We calculated the volume per atom and minimum optical phonon frequency of 9 crystals that contain zirconium. The method was SCAN. The program was VASP 6.6.1. The results are collected in the table below.

```
crystal           structure  volume per atom (Å³)  min. optical phonon at Γ (cm⁻¹)
ZrPtGe         half-Heusler                 19.14                              197
ZrBeSi             P6_3/mmc                 14.48                              181
BaZrO3     cubic perovskite                 14.90                               98
Ba2ZrSnO6            P4/mmm                 14.47                               84
Ba2ZrPbO6            P4/mmm                 15.24                               67
Sr2ZrPbO6             Fm-3m                 14.72                             -188
CaZrAl2O6            P4/mmm                  9.68                             -241
MgZrAl2O6            P4/mmm                  9.44                             -244
SrZrAl2O6            P4/mmm                  9.97                             -247
```

The minimum optical phonon frequency and the volume per atom tend to move together. Where the minimum optical phonon frequency is higher, the volume per atom is usually larger too. A few crystals may not follow this. Take ZrBeSi and Ba2ZrPbO6 as a counterexample. Their minimum optical phonon frequency values are 181 cm⁻¹ and 67 cm⁻¹. Their volume per atom values are 14.48 Å³ and 15.24 Å³. So ZrBeSi has the higher minimum optical phonon frequency, but its volume per atom is smaller. The table contains 3 crystals that contain aluminium. For these, the mean minimum optical phonon frequency comes to -244 cm⁻¹. For all others it comes to 73 cm⁻¹. Consider MgZrAl2O6 -244 cm⁻¹, CaZrAl2O6 -241 cm⁻¹, SrZrAl2O6 -247 cm⁻¹. From one crystal to the next, one element moves down its group. The minimum optical phonon frequency goes up at some steps and down at others. The minimum optical phonon frequency is highest for ZrPtGe. Its value is 197 cm⁻¹. The minimum optical phonon frequency is lowest for SrZrAl2O6. Its value is -247 cm⁻¹. A phonon frequency can come out imaginary. In this table such a frequency is shown with a minus sign. So a negative entry means that this form of the structure is not stable.